Crystals of space group Pmn2_1 that contain arsenic: band gap, density and formation energy

For 15 crystals of space group Pmn2_1 that contain arsenic, the band gap, density and formation energy were calculated with r2SCAN in VASP and are given in the table.

| crystal | band gap (eV) | density (g/cm³) | formation energy (eV/atom) |
|---|---|---|---|
| InPd2As | 0.000 | 9.36 | -0.47 |
| Ga2AsN | 0.000 | 5.81 | -0.33 |
| Ga2In4Sb3As3 | 0.000 | 5.53 | -0.28 |
| In2AsN | 0.000 | 6.27 | -0.07 |
| Ga2InSbAsP | 0.209 | 5.23 | -0.32 |
| Cu3AsS4 | 0.212 | 4.52 | -0.30 |
| Ga2SbAs | 0.317 | 5.44 | -0.32 |
| AlInSbAs | 0.473 | 4.93 | -0.36 |
| InBAsP | 0.492 | 5.07 | -0.09 |
| GaBAsN | 0.557 | 5.56 | -0.34 |
| In3AsP2 | 0.608 | 5.00 | -0.37 |
| AlSbAs2 | 0.922 | 4.29 | -0.23 |
| Al2SbAs | 1.134 | 4.00 | -0.42 |
| GaAlAs2 | 1.719 | 4.48 | -0.54 |
| AlInAsP | 1.763 | 4.25 | -0.52 |

AlSbAs2 (density 4.29 g/cm³) and AlInAsP (density 4.25 g/cm³) are close in density but differ clearly in band gap, 0.922 eV against 1.763 eV. The tendency is clear but not strict: a higher density usually means a smaller band gap. The tendency fails for GaBAsN and Cu3AsS4. Although GaBAsN has the higher density (5.56 g/cm³ against 4.52 g/cm³), its band gap is larger (0.557 eV against 0.212 eV). The mean band gap is 1.202 eV among the 5 crystals that contain aluminium and 0.239 eV among the rest.